This table gathers 10 crystals of three elements and gives the Debye temperature, formation energy and density of each, as r2SCAN predicts them in VASP 6.6.1.

\begin{tabular}{lrrr}
\hline
crystal & elastic Debye temperature (K) & formation energy (eV/atom) & density (g/cm³) \\
\hline
WSiGe (I4mm) & 549 & -0.0603 & 11.1 \\
Al4P3N (P-43m) & 634 & -0.7860 & 2.6 \\
In3SbAs2 (P3m1) & 228 & -0.3218 & 5.6 \\
YBiO3 (P3m1) & 317 & -2.5432 & 7.9 \\
InCuSe2 (I-42d) & 232 & -0.5617 & 5.7 \\
ZrSiO4 (I4\_1/amd) & 721 & -3.4703 & 4.6 \\
Ca4Bi2O (I4/mmm) & 279 & -1.7385 & 5.3 \\
CsSnCl3 (cubic perovskite) & 183 & -1.6145 & 3.4 \\
B3P2N (P3m1) & 1089 & -0.3194 & 3.1 \\
Hf3VC4 (Pm-3m) & 604 & -0.9070 & 11.3 \\
\hline
\end{tabular}

We find no obvious pattern linking the Debye temperature to the density across the table. No crystal here has a Debye temperature above that of B3P2N, 1089 K, and none falls below that of CsSnCl3, 183 K.